# Crystals that contain sulfur: densities of states near the Fermi level

The following table covers 13 crystals that contain sulfur. The densities of states near the Fermi level given there were calculated in GPAW with PBE. Before these calculations, the structures were relaxed with PBEsol. I should add that the mean atomic mass comes from the formula, not from the calculations.

```
crystal,structure,DOS within 0.2 eV of the Fermi level (states/eV per atom),mean atomic mass (u)
YCoS3,cubic perovskite,1.07,48.8
NiS,NiAs type,0.62,45.4
MnCoCS,Pmn2_1,0.61,39.5
CoNiPbS4,Cm,0.54,64.7
NbSF2,P4/mmm,0.47,40.7
Al3AsS3,R3m,0.43,36.0
NbGaS4,R-3m,0.39,48.5
CoNiSnS4,Cm,0.37,52.1
TaSnS4,Cmmm,0.28,71.3
BaTi2SnS6,P4/mmm,0.27,54.4
Zr3P2S3,P-62m,0.20,54.0
ZnPbS2,P-6m2,0.13,84.2
CdSnS2,P-6m2,0.11,73.8
```

At 1.07 states/eV per atom, the density of states near the Fermi level of YCoS3 is the highest in the table. That of CdSnS2, at 0.11 states/eV per atom, is the lowest. Crystals with a higher density of states near the Fermi level tend, on the whole, to have a lower mean atomic mass. An exception can be seen in YCoS3, whose density of states near the Fermi level (1.07 states/eV per atom) is higher than that of Al3AsS3 (0.43 states/eV per atom), while its mean atomic mass (48.8 u) is higher than that of Al3AsS3 (36.0 u). The mean density of states near the Fermi level is 0.65 states/eV per atom for the 4 crystals that contain cobalt, against 0.32 states/eV per atom for the rest.